Computed defect formation energy and maximum shift of a host atom in a set of hydrogen interstitials

Listed here are 14 hydrogen interstitials together with their defect formation energy and maximum shift of a host atom. The values were computed with PBEsol in GPAW 26.7.0.

```
crystal     crystal structure                                                                    defect  defect formation energy (eV)  max. shift of a host atom (Å)
HfH2                   I4/mmm                                          H interstitial, cell of 49 atoms                           0.4                          0.036
Ta2C                CdI2 type                                          H interstitial, cell of 28 atoms                          -0.4                          0.071
Si2GeN4                    Cc                                          H interstitial, cell of 29 atoms                           2.3                          0.127
WSiGe                    I4mm                                          H interstitial, cell of 28 atoms                           1.1                          0.150
Na2Si2Se5                Cmcm                                          H interstitial, cell of 37 atoms                           2.0                          0.183
Al7Mo                    Pm-3                                          H interstitial, cell of 33 atoms                          -0.1                          0.210
TiTaMo2Si8               C222                                          H interstitial, cell of 25 atoms                           1.0                          0.210
Si3N4                  P6_3/m                                          H interstitial, cell of 29 atoms                           3.5                          0.249
Si                   P6_3/mmc                                          H interstitial, cell of 37 atoms                           1.4                          0.436
Si3Ge2Sn                 P3m1  H interstitial, +1% biaxial strain in the (0001) plane, cell of 25 atoms                           1.0                          0.448
Ge                   P6_3/mmc                                          H interstitial, cell of 37 atoms                           1.3                          0.453
Si3Ge13                    Cm                                          H interstitial, cell of 33 atoms                           1.0                          0.668
SiGe3Sn2N8                 Pm                                          H interstitial, cell of 29 atoms                           0.9                          0.700
Zn2TeS                   P3m1                                          H interstitial, cell of 37 atoms                           1.6                          0.942
```

Within this set, the maximum shift of a host atom gives no clear indication of the defect formation energy. Averaged over the 3 crystals that contain nitrogen, the defect formation energy is 2.2 eV, against 0.9 eV for the remaining crystals.